### Table: mean nearest-neighbour distance and surface energy of films with (11-20) faces

Here you find 13 films with (11-20) faces, each with its mean nearest-neighbour distance and surface energy. These numbers come from PET-OMat-S calculations run in UPET 0.3.1.

| crystal | crystal structure | film | mean nearest-neighbour distance (Å) | surface energy (J/m²) |
|---|---|---|---|---|
| PbTe(11-20) | NiAs type | 9.0 Å | 3.1002 | 0.212 |
| AlAg(11-20) | R-3m | 5.8 Å | 2.6858 | 0.798 |
| MgSnAs2(11-20) | R3m | 8.6 Å | 2.5871 | 0.463 |
| CdHgSeS(11-20) | R3m | 6.5 Å | 2.5564 | 0.242 |
| Al3CuAg(11-20) | P3m1 | 8.4 Å | 2.5447 | 0.807 |
| ZnHgSe2(11-20) | P3m1 | 8.5 Å | 2.4947 | 0.119 |
| GaIn3P4(11-20) | R3m | 10.2 Å | 2.4865 | 0.571 |
| Al3NiPd(11-20) | P3m1 | 6.1 Å | 2.4696 | 1.407 |
| CoNi(11-20) | R-3m | 7.3 Å | 2.3840 | 2.452 |
| TaNbC2(11-20) | R-3m | 6.3 Å | 2.1443 | 2.849 |
| AlWN2(11-20) | P3m1 | 5.9 Å | 1.8829 | 1.562 |
| TaSi2C3(11-20) | P3m1 | 6.3 Å | 1.8669 | 2.075 |
| AlN(11-20) | wurtzite | 6.3 Å | 1.8304 | 2.231 |

PbTe(11-20) has the largest mean nearest-neighbour distance of all entries (3.1002 Å), while AlN(11-20) has the smallest (1.8304 Å). In most cases, the crystal with the larger mean nearest-neighbour distance has the lower surface energy. This does not hold for AlAg(11-20) and ZnHgSe2(11-20). The mean nearest-neighbour distance of AlAg(11-20) is larger (2.6858 Å against 2.4947 Å), but its surface energy of 0.798 J/m² is higher than the 0.119 J/m² of ZnHgSe2(11-20). A further case that runs against the tendency: Al3CuAg(11-20) has a larger mean nearest-neighbour distance than GaIn3P4(11-20) (2.5447 Å and 2.4865 Å), and still its surface energy is higher, at 0.807 J/m² compared with 0.571 J/m² for GaIn3P4(11-20). Compare ZnHgSe2(11-20) and Al3NiPd(11-20): with a mean nearest-neighbour distance of 2.4947 Å and 2.4696 Å, they are very close, yet the surface energy is 0.119 J/m² for one and 1.407 J/m² for the other.